## Table of bulk modulus, Young's modulus and mean nearest-neighbour distance for crystals of space group Fd-3m

Listed below are 16 crystals of space group Fd-3m together with their bulk modulus, Young's modulus and mean nearest-neighbour distance. All values were calculated with PET-MAD-S 1.6 using UPET 0.3.1.

```
crystal  bulk modulus (GPa)  Young's modulus (GPa)  mean nearest-neighbour distance (Å)
SnSe2                    39                     57                                2.721
In3Te4                   40                     29                                2.906
Ga3Te4                   46                     36                                2.736
SrSnSe2                  48                     72                                3.071
Al3Te4                   53                     61                                2.716
CaMgS2                   70                    111                                2.689
CsW2S6                   76                    109                                2.514
WS2                      90                     94                                2.424
SnO2                     93                     43                                1.905
CsW2N6                   96                     52                                2.158
ZrHfH4                  105                     71                                2.050
GeO2                    128                     97                                1.713
SiO2                    148                    144                                1.602
Nb                      151                    121                                2.859
Zn3O4                   153                     77                                1.974
ZrNbN2                  230                    267                                2.253
```

Among the listed crystals, the bulk modulus is highest for ZrNbN2, at 230 GPa, and lowest for SnSe2, at 39 GPa. A tendency can be seen for the bulk modulus to be lower in crystals whose mean nearest-neighbour distance is larger. Nb and WS2 go against this. Although the mean nearest-neighbour distance of Nb (2.859 Å) is larger than that of WS2 (2.424 Å), a higher bulk modulus is obtained for Nb: 151 GPa against 90 GPa.